### Carbon vacancies in crystals that contain carbon: calculated density of states near the Fermi level and defect formation energy

Calculations with CP2K at the PBE level supply the density of states near the Fermi level and defect formation energy of the 9 carbon vacancies in crystals that contain carbon assembled in the table.

```
crystal    crystal structure                                                                defect  DOS within 0.4 eV of the Fermi level (states/eV per atom)  defect formation energy (eV)
WSiC2                 P6_3mc                    C vacancy (next to 1 Si and 3 W), cell of 31 atoms                                                       0.40                          0.05
TaNbC2                  R-3m                            C vacancy (next to 6 Nb), cell of 31 atoms                                                       0.34                          0.24
TiTa3C4                Pm-3m                            C vacancy (next to 6 Ta), cell of 31 atoms                                                       0.32                          0.61
TaSi4C5                 P3m1                             C vacancy (site 1 of 5), cell of 39 atoms                                                       0.18                          0.84
HfC                   I4/mmm  C vacancy, −0.8% biaxial strain in the (001) plane, cell of 31 atoms                                                       0.18                          1.40
Hf3WC4                  R-3m                            C vacancy (next to 6 Hf), cell of 31 atoms                                                       0.25                          1.75
Hf7TiC4N4               Pmm2                   C vacancy (next to 4 Hf and 2 Ti), cell of 31 atoms                                                       0.26                          2.01
Ti2C                   Fd-3m                                           C vacancy, cell of 23 atoms                                                       0.75                          3.08
Hf2InC              P6_3/mmc                                           C vacancy, cell of 31 atoms                                                       0.34                          3.58
```

A mean density of states near the Fermi level of 0.44 states/eV per atom is found for the 3 crystals that contain titanium, whereas the others reach an average of 0.28 states/eV per atom. Within this table, the defect formation energy and the density of states near the Fermi level show no clear relation to each other.

Throughout, the defects are taken to be neutral, and their energies are referred to the pure elements with which atoms are exchanged.